## Table of calculated distance to the site's neighbours, change in volume per atom and substitution energy for germanium-doped crystals that contain carbon

Listed below are 9 germanium-doped crystals that contain carbon together with their distance to the site's neighbours, change in volume per atom and substitution energy. Each value is the result of a PET-OMAD-S calculation performed in UPET.

| crystal | crystal structure | defect | mean distance to neighbours (Å) | change in volume (%) | substitution energy (eV) |
|---|---|---|---|---|---|
| Ta2GaC | P6_3/mmc | Ge-doped, cell of 32 atoms | 2.380 | 3.768 | 4.349 |
| LiBC | P6_3/mmc | Ge-doped, cell of 54 atoms | 1.811 | 3.624 | 3.145 |
| Nb2WSi3C6 | P3m1 | Ge-doped, cell of 48 atoms | 2.212 | 3.134 | 2.952 |
| Ag2CO3 | P2_1/m | Ge-doped, cell of 36 atoms | 1.734 | 2.550 | 0.254 |
| SiC | zinc blende | Ge-doped, cell of 32 atoms | 1.955 | 0.882 | 1.370 |
| Ta6AlSiC4 | P-6m2 | Ge-doped, cell of 48 atoms | 2.690 | 0.247 | 0.245 |
| Ti10Ga6C | P-31m | Ge-doped, cell of 51 atoms | 2.804 | -0.133 | -0.800 |
| Si2CN4 | Aea2 | Ge-doped, cell of 28 atoms | 1.654 | -0.189 | 2.850 |
| TiNb3Al2C2 | P3m1 | Ge-doped, cell of 32 atoms | 2.949 | -0.349 | -0.344 |

At the two ends of the range in change in volume per atom are Ge-doped TiNb3Al2C2, with -0.349 %, and Ge-doped Ta2GaC, with 3.768 %. As a rule, the crystals whose substitution energy is higher are also those whose change in volume per atom is larger. The tendency is not without exceptions. Not every pair follows the trend, however. Ge-doped Si2CN4 has a higher substitution energy than Ge-doped Ag2CO3, with 2.850 eV compared with 0.254 eV, but its change in volume per atom of -0.189 % is smaller than the 2.550 % of Ge-doped Ag2CO3.

Energies are reported for neutral defects, taking the pure elements as the reservoirs for exchanged atoms.